## Calculated minimum direct gap and volume per atom across crystals of space group Pm

Calculations with PBE in CP2K 2026.2 supply the minimum direct gap and volume per atom of 16 crystals of space group Pm, which the following table sets side by side. One column, the mean atomic mass, stands apart: the formula determines it, not the calculations.

```
crystal     minimum direct gap (eV)  volume per atom (Å³)  mean atomic mass (u)
Li6WSiO8                        3.5                  11.0                    24
Sc2AlGaN4                       2.7                  12.8                    30
Zn2CdSnO4                       1.7                  14.4                    53
Y2AlGaN4                        1.4                  14.9                    41
La2YAlO6                        3.4                  17.3                    49
HfTi3O8                         3.0                  17.8                    38
Al3GaAs2P2                      1.6                  22.3                    45
Zn4Se3S                         1.2                  22.8                    66
Ga5InAs4P2                      0.2                  23.8                    69
Zr3HfSe8                        0.7                  23.9                    90
ZnCd3Se2S2                      0.6                  26.4                    78
Cs2Y2S3O                        2.0                  27.5                    69
Cd3HgSe2S2                      0.2                  28.4                    95
Cd4Se3S                         0.6                  28.9                    90
Pb2TeS                          0.6                  33.1                   144
Cd8Te5Se3                       0.2                  34.0                   111
```

Crystals with a larger volume per atom mostly have a higher mean atomic mass as well. Compare HfTi3O8 with Zn2CdSnO4. The volume per atom is larger for HfTi3O8, 17.8 Å³ against 14.4 Å³, and still the mean atomic mass of HfTi3O8 is lower: 38 u against 53 u. Another exception involves Cs2Y2S3O and Zr3HfSe8. The volume per atom of Cs2Y2S3O is larger, at 27.5 Å³ compared with 23.9 Å³, but its mean atomic mass is lower: 69 u versus 90 u. The largest volume per atom belongs to Cd8Te5Se3 (34.0 Å³) and the smallest to Li6WSiO8 (11.0 Å³).

These calculations do not show whether all of these crystals can actually be made, and some of them exist only on paper.